### Calculated maximum atomic spin moment, formation energy and volume per atom of crystals that contain arsenic

Using the unnamed code with PBE, the maximum atomic spin moment, formation energy and volume per atom were calculated for each of 9 crystals that contain arsenic, and the table records the results.

```
crystal     structure  max. spin moment of an atom (μB)  formation energy (eV/atom)  volume per atom (Å³)
CrCuAs          P-62m                               3.5                       0.085                15.220
Mn3SnAs          R-3m                               2.6                       0.290                18.559
Mn3Ni3AsP2      P-62m                               2.6                      -0.429                12.062
KCr2As2        I4/mmm                               2.4                      -0.244                23.097
CrAsO4            I-4                               2.3                      -1.310                17.522
CaCdCoAs2       I-4m2                               1.4                      -0.271                20.439
CaCoPdAs2       I-4m2                               1.2                      -0.586                18.075
Cu2As2O7           C2                               0.6                      -0.900                13.268
Ba2VAsO6       P4/mmm                               0.1                      -2.230                13.285
```

The maximum atomic spin moment was largest for CrCuAs and smallest for Ba2VAsO6, with values of 3.5 μB and 0.1 μB. As a rule, though not without exceptions, the crystals with the higher formation energy were also those with the larger maximum atomic spin moment. One exception was CaCoPdAs2. Its formation energy of -0.586 eV/atom was higher than the -1.310 eV/atom of CrAsO4, but its maximum atomic spin moment of 1.2 μB was smaller than the 2.3 μB of CrAsO4. Averaged over the 3 crystals that contain chromium, the maximum atomic spin moment was 2.7 μB. The remaining crystals averaged 1.4 μB.